### Computed minimum direct gap, electron affinity and surface energy for films that contain gallium

Listed below are 11 films that contain gallium with their minimum direct gap, electron affinity and surface energy, each worked out in ABINIT 10.8.3 with PBEsol.

| crystal | crystal structure | film | minimum direct gap (eV) | electron affinity (eV) | surface energy (J/m²) |
|---|---|---|---|---|---|
| AlGa5P6(010) | Cm | 5.8 Å | 0.433 | 5.2 | 0.93 |
| Al2GaP3(11-20) | P3m1 | 5.8 Å | 0.507 | 5.2 | 1.02 |
| Ga3InP4(010) | Cm | 5.9 Å | 0.621 | 5.0 | 0.85 |
| Al2GaAs3(100) | I-4m2 | 6.0 Å | 0.622 | 5.0 | 0.82 |
| Ga5SbP4(100) | I-4m2 | 7.9 Å | 0.725 | 4.2 | 0.74 |
| AlGa2P3(100) | Imm2 | 7.7 Å | 1.429 | 4.3 | 0.91 |
| GaP(110) | zinc blende | 17.3 Å | 1.595 | 4.3 | 0.89 |
| Ga5As3P2(11-20) | R3m | 3.9 Å | 1.813 | 3.8 | 0.60 |
| GaInP2(11-20) | R3m | 4.0 Å | 1.976 | 3.7 | 0.58 |
| GaAlN2(11-20) | P3m1 | 7.9 Å | 2.165 | 3.6 | 2.15 |
| Ga2O3(0001) | R-3c | 6.7 Å | 3.152 | 4.1 | 1.05 |

As a rule of thumb, the electron affinity tends to be smaller where the minimum direct gap is larger. There are exceptions. Not every crystal fits, though. Ga2O3(0001) has a larger minimum direct gap than GaInP2(11-20) (3.152 eV against 1.976 eV), yet a larger electron affinity (4.1 eV against 3.7 eV). The minimum direct gap ranges from 0.433 eV for AlGa5P6(010) up to 3.152 eV for Ga2O3(0001).